The table lists degree of spin polarisation near the Fermi level, net spin moment per atom and density of states near the Fermi level for 8 crystals of three elements, calculated with r2SCAN in the unnamed code.

| crystal | degree of spin polarisation (%) | net moment per atom (μB) | DOS within 0.2 eV of the Fermi level (states/eV per atom) |
|---|---|---|---|
| RbCuCl3 (P6_3/mmc) | 100 | 0.200 | 0.6 |
| VCrO3 (R3c) | 100 | 0.200 | 0.2 |
| YVO3 (cubic perovskite) | 96 | 0.399 | 0.6 |
| SrNiO2 (Cmcm) | 99 | 0.500 | 0.3 |
| Ta2CoRu (P4/mmm) | 35 | 0.557 | 0.6 |
| LiErTa (P6_3/mmc) | 30 | 1.055 | 1.6 |
| Ti2Ta3N5 (P-6m2) | 55 | 0.177 | 0.2 |
| TiAl2Ni (I4/mmm) | 48 | 0.487 | 0.6 |

Among the 3 crystals that contain tantalum, the degree of spin polarisation near the Fermi level averages 40 %. The other crystals average 89 %. The table shows a tendency for the net spin moment per atom to be smaller in crystals whose degree of spin polarisation near the Fermi level is higher. The tendency does not hold in every case. Compare SrNiO2 and Ti2Ta3N5: the former has the higher degree of spin polarisation near the Fermi level (99 % against 55 %), but its net spin moment per atom is larger (0.500 μB against 0.177 μB).